Minimum direct gaps of crystals that contain germanium

What follows is a table of minimum direct gaps for 18 crystals that contain germanium, computed with TPSS in VASP. The crystal structures themselves had been relaxed beforehand with a different method, PBEsol. Only the mean atomic mass is not a calculated value here. It is taken from the formula of each crystal.

\begin{tabular}{lrr}
\hline
crystal & mean atomic mass (u) & minimum direct gap (eV) \\
\hline
Ge2Bi2Te3Se2 (Cm) & 122.66 & 0.408 \\
Sr2GeTe3 (P-3m1) & 105.11 & 1.030 \\
Ge4SnTe5 (Cm) & 104.72 & 0.334 \\
Sr6GeCO2 (Imm2) & 64.24 & 0.833 \\
SiGe3 (P6\_3mc) & 61.49 & 0.248 \\
Si4Ge5Sn (I-4m2) & 59.42 & 0.233 \\
ZrHfGeSnO8 (I-4) & 49.09 & 3.759 \\
GeSnO4 (Cmmm) & 42.56 & 1.151 \\
Ge2SnO6 (C222) & 40.00 & 2.853 \\
Si3Ge (P3m1) & 39.22 & 0.799 \\
Ge3N4 (P6\_3/m) & 39.13 & 2.188 \\
GeF2 (P2\_12\_12\_1) & 36.88 & 4.476 \\
GeO2 (P3\_221) & 34.88 & 3.678 \\
Si6Ge (R3m) & 34.45 & 1.466 \\
Si3Ge2C5 (R3m) & 28.96 & 2.979 \\
Si2GeN4 (P2\_1/m) & 26.40 & 3.958 \\
Mg2SiGeO6 (Cm) & 24.53 & 3.590 \\
Si3GeO8 (P3) & 23.74 & 5.042 \\
\hline
\end{tabular}

- Of the crystals in the table, Si3GeO8 has the largest minimum direct gap (5.042 eV) and Si4Ge5Sn the smallest minimum direct gap (0.233 eV).
- On the whole, the minimum direct gap goes down as the mean atomic mass goes up: where the mean atomic mass is higher, the minimum direct gap is mostly smaller.
- An example that does not fit is ZrHfGeSnO8, whose mean atomic mass of 49.09 u is higher than the 34.45 u of Si6Ge, while its minimum direct gap, at 3.759 eV, is larger than the 1.466 eV of Si6Ge.

Whether all of these crystals can be made is not something these calculations show. Some of them exist only on paper.